### Calculated mean nearest-neighbour distance and formation energy of crystals of space group P3m1

The table below lists the mean nearest-neighbour distance and formation energy of 9 crystals of space group P3m1, as calculated with r2SCAN in VASP 6.6.1.

| crystal | mean nearest-neighbour distance (Å) | formation energy (eV/atom) |
|---|---|---|
| Ti2AlCu | 2.6700 | -0.09 |
| NiAuSn2 | 2.6178 | -0.19 |
| Al2GaAs3 | 2.4559 | -0.57 |
| Si9Ge7 | 2.3896 | 0.03 |
| Zr3WMo2N6 | 2.2309 | -0.92 |
| Zn2BeS3 | 2.2163 | -1.02 |
| GaIn5N6 | 2.1050 | -0.18 |
| YAlO3 | 1.9518 | -3.32 |
| TiWSiC3 | 1.9506 | 0.03 |

Across these crystals, the mean nearest-neighbour distance varied without any evident pattern with respect to the formation energy. The largest mean nearest-neighbour distance in the table was that of Ti2AlCu (2.6700 Å), and the smallest was that of TiWSiC3 (1.9506 Å).